**Results for crystals of two elements: densities of states near the Fermi level**

Calculations with LDA in SIESTA give the densities of states near the Fermi level listed below for 8 crystals of two elements. The structures entering these calculations were taken from an earlier relaxation with PBE+D3(BJ). Unlike the other columns, the mean atomic mass is not calculated but taken from the formula.

| crystal | structure | DOS within 0.2 eV of the Fermi level (states/eV per atom) | mean atomic mass (u) |
|---|---|---|---|
| Ta4C3 | R-3m | 0.31 | 108.5 |
| Bi3Se4 | R-3m | 0.39 | 134.7 |
| Pt3Te4 | R-3m | 0.33 | 156.5 |
| TiSe2 | CdI2 type | 0.31 | 68.6 |
| BiTe | P6_3/mmc | 0.82 | 168.3 |
| TaTe2 | C2/m | 0.36 | 145.4 |
| WGe2 | I4/mmm | 0.30 | 109.7 |
| TaTe2 | R-3m | 0.64 | 145.4 |

The density of states near the Fermi level is highest for BiTe, at 0.82 states/eV per atom, and lowest for WGe2, at 0.30 states/eV per atom. As a general tendency, the density of states near the Fermi level is higher where the mean atomic mass is higher. One exception concerns Pt3Te4 and Bi3Se4. The mean atomic mass is higher for Pt3Te4 (156.5 u) than for Bi3Se4 (134.7 u), while the density of states near the Fermi level of Pt3Te4, at 0.33 states/eV per atom, is lower than that of Bi3Se4, at 0.39 states/eV per atom. Averaged over the 4 crystals that contain tellurium, the density of states near the Fermi level is 0.54 states/eV per atom. For the remaining crystals the mean is 0.33 states/eV per atom.